## Computed bulk modulus and elastic constant C11 in crystals of space group I4/mmm that contain tungsten

This table summarizes calculated values of bulk modulus and elastic constant C11 for 7 crystals of space group I4/mmm that contain tungsten. Each value comes from PBEsol, as implemented in the unnamed plane-wave code.

```
crystal  bulk modulus (GPa)  C11 (GPa)
Al3W2                 163.7        191
WGe2                  191.4        343
Ta2NbW5               276.9        426
Nb2W3                 261.4        441
TaNb2W5               271.9        450
Ru8W                  339.2        626
Nb2W2C3               305.9        692
```

On the whole, the bulk modulus is higher where the elastic constant C11 is higher, although the trend is not strict. Among the departures from this tendency is Nb2W3. Its elastic constant C11 of 441 GPa exceeds the 426 GPa of Ta2NbW5, whereas its bulk modulus (261.4 GPa) is lower than the 276.9 GPa found for Ta2NbW5. Of all entries, Nb2W2C3 shows the highest elastic constant C11 and Al3W2 the lowest.